# Crystals that contain sulfur: mean nearest-neighbour distance and density

PBE+SOC calculations in SIESTA 5.4.2 supply the mean nearest-neighbour distance and density for the 6 crystals that contain sulfur of this table.

```
crystal,mean nearest-neighbour distance (Å),density (g/cm³)
MgZn2CdS4 (Pm),2.411,3.622
MgS (zinc blende),2.485,1.981
LiAgS (P4/nmm),2.496,4.989
ScS (rock salt),2.612,3.590
CaS (rock salt),2.859,2.562
BaS (rock salt),3.224,4.196
```

Sorting the table by mean nearest-neighbour distance leaves the density without a clear pattern. BaS has the largest mean nearest-neighbour distance in the table (3.224 Å). The smallest belongs to MgZn2CdS4 (2.411 Å).